Crystals that contain indium: elastic constant C33 and transverse speed of sound

The table below lists the elastic constant C33 and transverse speed of sound of 11 crystals that contain indium, all calculated with PET-MAD-S 1.6 in UPET.

| crystal | structure | C33 (GPa) | transverse speed of sound (km/s) |
|---|---|---|---|
| GaIn4N5 | R-3m | 391 | 3.287 |
| Sc4InN5 | I4/m | 353 | 5.188 |
| GaInB2Sb2P2 | P3m1 | 214 | 3.083 |
| InCu2Au | P-3m1 | 186 | 1.483 |
| GaInAsP | P3m1 | 146 | 2.616 |
| Mg4Al3In | R-3m | 103 | 3.016 |
| GaInSbAs | R3m | 102 | 2.248 |
| Al2In4Sb5P | P3m1 | 98 | 2.136 |
| Al5In3Sb8 | P3m1 | 98 | 2.262 |
| Ga2InBi2P | P3m1 | 91 | 1.819 |
| La2InAu2Ge | P3m1 | 72 | 1.603 |

Reading down the elastic constant C33 column, GaIn4N5 has the highest value at 391 GPa, and La2InAu2Ge has the lowest at 72 GPa. There is a clear tendency here: where the elastic constant C33 is higher, the transverse speed of sound is usually higher too. An exception appears with InCu2Au and Al5In3Sb8. Although InCu2Au has the higher elastic constant C33 (186 GPa against 98 GPa), its transverse speed of sound of 1.483 km/s is lower than the 2.262 km/s of Al5In3Sb8. Splitting the table helps here. The 3 crystals that contain aluminium average 100 GPa in elastic constant C33, while the rest average 194 GPa.